# Mean nearest-neighbour distances of crystals that contain germanium from calculation

Below are 6 crystals that contain germanium. Their mean nearest-neighbour distances come from LDA calculations carried out in VASP 6.6.1. Only the mean atomic mass is taken from the formula. The other values are calculated.

| crystal | structure | mean atomic mass (u) | mean nearest-neighbour distance (Å) |
|---|---|---|---|
| TaWGe | P4/nmm | 145.81 | 2.615 |
| ZrHfTi2Si2Ge2 | Pm | 70.86 | 2.551 |
| Zn2GeSnAs4 | I-4 | 77.72 | 2.442 |
| Ni4PtGe3 | Pm | 80.97 | 2.338 |
| CdGeN2 | P3m1 | 53.26 | 1.922 |
| Li2Ge2O5 | Ccc2 | 26.57 | 1.763 |

Of all entries, TaWGe has the largest mean nearest-neighbour distance (2.615 Å) and Li2Ge2O5 has the smallest (1.763 Å). Comparing any two crystals, the one with the higher mean atomic mass usually has the larger mean nearest-neighbour distance too. The tendency does not hold for Ni4PtGe3 and ZrHfTi2Si2Ge2. Although Ni4PtGe3 has the higher mean atomic mass, 80.97 u compared with 70.86 u, its mean nearest-neighbour distance of 2.338 Å is smaller than the 2.551 Å of ZrHfTi2Si2Ge2.